# Results for crystals with the zinc-blende structure: longitudinal speed of sound and minimum direct gap

Below are the longitudinal speed of sound and minimum direct gap of 6 crystals with the zinc-blende structure, all calculated with PBEsol+D3 in GPAW 26.7.0.

```
crystal  longitudinal speed of sound (km/s)  minimum direct gap (eV)
SiC                                    12.2                    4.451
GeC                                     8.2                    3.438
GaP                                     6.2                    1.794
SnC                                     6.1                    0.855
BeSe                                    5.9                    4.393
GaAs                                    5.0                    0.507
```

In terms of longitudinal speed of sound, the range runs from 5.0 km/s for GaAs up to 12.2 km/s for SiC. Crystals with a larger minimum direct gap mostly have a higher longitudinal speed of sound as well, though not in every case.

Against this, BeSe has a larger minimum direct gap than GaP (4.393 eV against 1.794 eV), while its longitudinal speed of sound is lower: 5.9 km/s against 6.2 km/s. Averaged over the 3 crystals that contain carbon, the longitudinal speed of sound comes to 8.8 km/s. For the rest it is 5.7 km/s.